Computed effective hole mass, volume per atom and band gap of selected crystals of space group C2/m

Calculations with r2SCAN+D3(BJ) in VASP supplied the effective hole mass, volume per atom and band gap shown below for 15 crystals of space group C2/m.

| crystal | hole mass (mₑ) | volume per atom (Å³) | band gap (eV) |
|---|---|---|---|
| ZrMo2O8 | 2.2 | 14.511 | 3.319 |
| NbSeSBr2 | 1.8 | 24.727 | 1.213 |
| TeCl | 1.8 | 29.494 | 1.037 |
| TeBr | 1.6 | 33.187 | 0.963 |
| Sb2S2O | 1.4 | 21.804 | 1.442 |
| MoTeSe | 1.2 | 23.130 | 0.909 |
| TeI | 1.1 | 39.154 | 0.931 |
| W2TeSe3 | 1.0 | 21.878 | 0.975 |
| Zr2PtSnS8 | 0.7 | 21.869 | 0.982 |
| GeSnO3 | 0.4 | 13.597 | 0.841 |
| Ga2SeS | 0.4 | 23.063 | 1.677 |
| ZrHf2Te2S4 | 0.3 | 26.117 | 0.609 |
| BiCl | 0.3 | 31.282 | 0.728 |
| Hf4TiSe10 | 0.2 | 24.482 | 0.336 |
| AsPTe3 | 0.1 | 27.914 | 0.344 |

As a rule, though not without exceptions, the crystals whose band gap is larger also have the larger effective hole mass. Compared with TeBr, Ga2SeS has the larger band gap (1.677 eV against 0.963 eV) and yet the smaller effective hole mass (0.4 mₑ against 1.6 mₑ). A further exception is found in Zr2PtSnS8 and MoTeSe. Although the band gap of Zr2PtSnS8 is larger, at 0.982 eV compared with 0.909 eV, its effective hole mass (0.7 mₑ) is smaller than that of MoTeSe (1.2 mₑ). Of the crystals listed, ZrMo2O8 has the largest effective hole mass, at 2.2 mₑ, and AsPTe3 the smallest, at 0.1 mₑ. Although the band gap of TeBr (0.963 eV) is close to that of Zr2PtSnS8 (0.982 eV), the effective hole mass is 1.6 mₑ for the one and 0.7 mₑ for the other.